**Table of refractive index, birefringence and shear modulus for crystals that contain oxygen**

Using VASP 6.6.1 at the PBEsol level, the refractive index, birefringence and shear modulus were obtained for 16 crystals that contain oxygen. They are listed below.

| crystal | structure | long-wavelength refractive index | birefringence, extraordinary less ordinary index | shear modulus (GPa) |
|---|---|---|---|---|
| Na2TaNbO6 | P4/mmm | 2.4 | -0.0021 | 112.50 |
| KSbO3 | R-3 | 1.8 | -0.1893 | 34.17 |
| BaSr2O3 | P-3m1 | 2.0 | -0.0025 | 50.35 |
| Zr2SiGeO8 | I-4m2 | 2.1 | 0.0780 | 92.15 |
| YAlO3 | R-3 | 2.0 | -0.0411 | 70.22 |
| Cs2TaNbO6 | Fm-3m | 2.6 | 0.0000 | 122.05 |
| Sr2CaMoO6 | Fm-3m | 2.2 | 0.0000 | 38.08 |
| AlCuO2 | R-3m | 2.4 | -0.3479 | 82.26 |
| Mg4SiSnO8 | P3m1 | 1.8 | 0.0641 | 40.16 |
| SrCaO2 | P-3m1 | 2.0 | 0.0025 | 66.91 |
| CaBiAsO6 | P312 | 2.1 | -0.3604 | 49.42 |
| SrTi2PbO6 | Fm-3m | 2.7 | 0.0000 | 107.22 |
| SrHgO2 | R-3m | 2.0 | 0.3024 | 14.34 |
| Mg4ZnCdO6 | P-3m1 | 2.0 | 0.0015 | 89.02 |
| ScSbO4 | I-4 | 1.6 | 0.0035 | 5.48 |
| K2NbSbO6 | Fm-3m | 2.2 | 0.0000 | 120.01 |

Where the refractive index is higher, the shear modulus is mostly higher too. The tendency does not hold for Sr2CaMoO6 and Mg4ZnCdO6. Although Sr2CaMoO6 has the higher refractive index of the two (2.2, 2.0), its shear modulus of 38.08 GPa is lower than the 89.02 GPa of Mg4ZnCdO6. The tendency also fails for CaBiAsO6 and YAlO3. Although CaBiAsO6 has the higher refractive index of the two (2.1, against 2.0 for YAlO3), its shear modulus is lower: 49.42 GPa as opposed to 70.22 GPa. The mean shear modulus is 118.19 GPa over the 3 crystals that contain niobium and 56.91 GPa over the remainder. The extremes of shear modulus are Cs2TaNbO6 with 122.05 GPa and ScSbO4 with 5.48 GPa.